Calculations with PET-OMat-S in UPET 0.3.1 gave the shear modulus and density of 11 crystals that contain magnesium. The table below shows the results. The mean atomic mass comes from the formula alone, not from the calculations.

| crystal | structure | mean atomic mass (u) | shear modulus (GPa) | density (g/cm³) |
|---|---|---|---|---|
| Mg4TeSeS2 | Imma | 46 | 40.0 | 3.7 |
| LiMgPdSn | P4_222 | 64 | 28.8 | 6.0 |
| Mg6SbAs2P | Fmm2 | 45 | 26.1 | 3.0 |
| Li2Mg2BiAs | Pmm2 | 58 | 25.6 | 4.7 |
| MgSc4ZnSe8 | F-43m | 64 | 22.2 | 4.3 |
| MgBeCd2Se4 | Pmm2 | 72 | 20.0 | 4.7 |
| MgCd3S4 | P-43m | 61 | 18.4 | 4.0 |
| MgHg5S6 | P3m1 | 102 | 16.4 | 6.4 |
| MgHgSe2 | P3m1 | 96 | 15.0 | 5.5 |
| Mg3HgTe3S | Pmm2 | 86 | 12.7 | 4.4 |
| CaMgAsI | Pmm2 | 67 | 5.0 | 3.0 |

The table shows a tendency. The higher the mean atomic mass, the lower the shear modulus, in most cases. MgHg5S6 goes against this tendency when set beside CaMgAsI. Its mean atomic mass is higher (102 u against 67 u). Its shear modulus is higher (16.4 GPa against 5.0 GPa). The lowest shear modulus is found for CaMgAsI, with 5.0 GPa. The highest is found for Mg4TeSeS2, with 40.0 GPa. The table holds 3 crystals that contain mercury. The mean shear modulus is 14.7 GPa for these and 23.3 GPa for the rest.